The table below gives the density of states near the Fermi level and mean nearest-neighbour distance for 7 crystals that contain aluminium. All numbers come from WC calculations run in ABINIT 10.8.3.

| crystal | DOS within 0.2 eV of the Fermi level (states/eV per atom) | mean nearest-neighbour distance (Å) |
|---|---|---|
| MgAl (R-3m) | 0.415 | 2.9748 |
| TaAl (Cmmm) | 0.361 | 2.8060 |
| NbAl (Cmmm) | 0.454 | 2.8052 |
| TiAl (P4/mmm) | 0.911 | 2.7981 |
| AlW (Cmmm) | 0.452 | 2.6851 |
| AlAs (NiAs type) | 0.207 | 2.6262 |
| Al2Ir (antifluorite) | 0.419 | 2.5366 |

The mean nearest-neighbour distance does not show a clear connection to the density of states near the Fermi level here. The table spans values of the density of states near the Fermi level from 0.207 states/eV per atom to 0.911 states/eV per atom. The top value is found for TiAl. The bottom value is found for AlAs.